A table of crystals of two elements: Fermi velocity and formation energy

The table brings together 9 crystals of two elements and their Fermi velocity and formation energy, every figure the result of a calculation with rSCAN, run in GPAW 26.7.0.

```
crystal,mean Fermi velocity (×10⁵ m/s),formation energy (eV/atom)
TiH2 (fluorite),2.0,-0.57
PdSb (NiAs type),8.8,-0.42
RhSn2 (fluorite),8.8,-0.39
NbMo (CsCl type),8.7,-0.14
SrMg3 (Fm-3m),5.8,-0.02
NbAl (WC type),5.3,-0.22
Cu2Ru (CdI2 type),4.5,0.20
NbRh (P4/mmm),6.3,-0.46
VRe (CsCl type),5.2,-0.41
```

There is no obvious pattern linking the Fermi velocity to the formation energy in this set.